## Crystals that contain oxygen compared by band gap, density and volume per atom

Using CP2K, the band gap, density and volume per atom of 19 crystals that contain oxygen were calculated with LDA. The results are set out in the table below. The column for mean atomic mass is included for comparison. It is fixed by the formula rather than obtained from the calculations.

| crystal | band gap (eV) | density (g/cm³) | volume per atom (Å³) | mean atomic mass (u) |
|---|---|---|---|---|
| BiSbN2O (Cc) | 0.4 | 8.0 | 15.54 | 75 |
| SnO (zinc blende) | 0.0 | 5.9 | 19.05 | 67 |
| CuSn3O4 (P4mm) | 0.0 | 6.4 | 15.73 | 60 |
| LaCO (C2/m) | 2.8 | 5.6 | 16.45 | 56 |
| CuSnO2 (I4mm) | 0.0 | 6.0 | 14.91 | 54 |
| Y2ScAg3O6 (C2/m) | 2.4 | 6.0 | 14.81 | 54 |
| Cu2O (Pn-3m) | 0.6 | 6.4 | 12.38 | 48 |
| GaInO3 (R32) | 1.6 | 7.0 | 11.02 | 47 |
| LaAlO3 (P3m1) | 2.4 | 5.6 | 12.78 | 43 |
| Zr3GeO8 (I-42m) | 4.0 | 6.2 | 10.57 | 40 |
| ZrGeO4 (Cmmm) | 1.3 | 5.8 | 10.82 | 38 |
| MgAlGa3CdO8 (R3m) | 2.6 | 5.6 | 10.58 | 36 |
| Ge3SO6 (Cmcm) | 2.6 | 4.1 | 14.13 | 35 |
| CaZnO2 (C2/m) | 2.6 | 5.0 | 11.38 | 34 |
| KNa2CuO2 (I4mm) | 1.7 | 3.2 | 15.81 | 30 |
| AlGaO3 (R3c) | 4.0 | 5.4 | 8.90 | 29 |
| CrO2 (P4_2/mnm) | 0.0 | 5.1 | 9.04 | 28 |
| Na2SO4 (Fddd) | 5.1 | 2.8 | 11.92 | 20 |
| Mg2SiO4 (spinel) | 5.2 | 3.6 | 9.25 | 20 |

- Crystals with a larger volume per atom mostly have a higher mean atomic mass as well.
- An exception is KNa2CuO2: its volume per atom is larger than that of Cu2O (15.81 Å³ against 12.38 Å³), yet its mean atomic mass is lower (30 u against 48 u).
- A similar departure is seen with Ge3SO6 and GaInO3. The volume per atom of Ge3SO6 is larger than that of GaInO3, 14.13 Å³ against 11.02 Å³, but its mean atomic mass, 35 u, is lower than that of GaInO3, which is 47 u.